**Crystals of space group R3m: band gaps**

This brief covers 9 crystals of space group R3m. Their band gaps were calculated with PBE0@PBE, run in GPAW 26.7.0. All structures were relaxed with r2SCAN before these calculations. Unlike the other columns, the mean atomic mass comes from the formula alone.

```
crystal    band gap (eV)  mean atomic mass (u)
AlBiO3               4.8                 56.79
Ga2AsP               2.5                 61.34
Zn3CdSe3S            2.8                 72.19
MgHgS2               2.3                 72.25
MgHgSe2              1.7                 95.71
GeTe                 1.3                100.11
Ag6SbPTe6            1.6                111.83
Lu3AsSe3             1.8                119.53
MgHgTe2              1.6                120.02
```

As a tendency, a larger band gap goes with a lower mean atomic mass. Compare Lu3AsSe3 with GeTe: the band gap is 1.8 eV against 1.3 eV, so larger for Lu3AsSe3, while the mean atomic mass of Lu3AsSe3 is higher, 119.53 u against 100.11 u. Along the series MgHgS2 2.3 eV, MgHgSe2 1.7 eV, MgHgTe2 1.6 eV, where one element moves down its group, the band gap falls at every step. Splitting the table, the 3 crystals that contain tellurium give a mean band gap of 1.5 eV, and the rest give 2.6 eV. AlBiO3 has the largest band gap (4.8 eV), while GeTe has the smallest band gap (1.3 eV).